Crystals that contain calcium, calculated formation energy, volume per atom and band gap

The table lists formation energy, volume per atom and band gap for 10 crystals that contain calcium. All values were calculated with PBE in VASP.

```
crystal     structure  formation energy (eV/atom)  volume per atom (Å³)  band gap (eV)
CaAl2Si2O8      P-3c1                       -3.01                13.228            4.7
Ca2SeS          P-6m2                       -1.96                30.425            2.6
Cs2CaZnBr6      Fm-3m                       -1.67                34.448            2.5
Ca2Bi2O5       P2_1/c                       -1.98                16.699            2.1
Ca2FeH6         Fm-3m                       -0.54                 9.620            1.4
CaGaGeH          P3m1                       -0.43                17.913            0.5
K2Ba3Sr2Ca        R3m                        0.12                60.413            0.0
SrCaCu2Se4     P4/mmm                       -0.94                24.446            0.0
CaFePbBiO6      F-43m                       -1.37                13.763            0.0
Ca2Mn2N        P4/mmm                       -0.13                19.192            0.0
```

Where the formation energy is higher, the band gap is mostly smaller. The tendency does not hold for CaGaGeH and CaFePbBiO6. Here CaGaGeH has the higher formation energy, -0.43 eV/atom against -1.37 eV/atom, but a larger band gap, 0.5 eV against 0.0 eV.

Band gaps calculated with PBE are usually smaller than measured ones. Whether every crystal here can be made is not shown by these calculations. Some are known only on paper.